# Crystals with the cubic perovskite structure that contain oxygen: calculated elastic constant C44, volume per atom and bulk modulus

The following table gives calculated elastic constant C44, volume per atom and bulk modulus for 9 crystals with the cubic perovskite structure that contain oxygen. The calculations used SevenNet-l3i5 and were carried out in SevenNet 0.13.0.

```json
[
  {"crystal": "ZrGeO3", "C44 (GPa)": 31.95, "volume per atom (Å³)": 14.222, "bulk modulus (GPa)": 153},
  {"crystal": "GaCoO3", "C44 (GPa)": 41.21, "volume per atom (Å³)": 10.053, "bulk modulus (GPa)": 198},
  {"crystal": "BaTaO3", "C44 (GPa)": 58.94, "volume per atom (Å³)": 14.094, "bulk modulus (GPa)": 183},
  {"crystal": "TiGeO3", "C44 (GPa)": 67.14, "volume per atom (Å³)": 11.688, "bulk modulus (GPa)": 200},
  {"crystal": "SrZrO3", "C44 (GPa)": 67.78, "volume per atom (Å³)": 14.790, "bulk modulus (GPa)": 154},
  {"crystal": "AlInO3", "C44 (GPa)": 92.30, "volume per atom (Å³)": 10.266, "bulk modulus (GPa)": 192},
  {"crystal": "SrTiO3", "C44 (GPa)": 98.69, "volume per atom (Å³)": 12.268, "bulk modulus (GPa)": 165},
  {"crystal": "ScAlO3", "C44 (GPa)": 119.36, "volume per atom (Å³)": 9.707, "bulk modulus (GPa)": 219},
  {"crystal": "BaGeO3", "C44 (GPa)": 131.37, "volume per atom (Å³)": 12.684, "bulk modulus (GPa)": 141}
]
```

In most rows, a larger volume per atom is paired with a lower bulk modulus. Treat this as a tendency, not a rule. A counterexample: SrZrO3 (volume per atom 14.790 Å³, bulk modulus 154 GPa) and BaGeO3 (volume per atom 12.684 Å³, bulk modulus 141 GPa). The volume per atom of SrZrO3 is larger, yet its bulk modulus is higher. Of the crystals listed, SrZrO3 has the largest volume per atom (14.790 Å³) and ScAlO3 has the smallest volume per atom (9.707 Å³).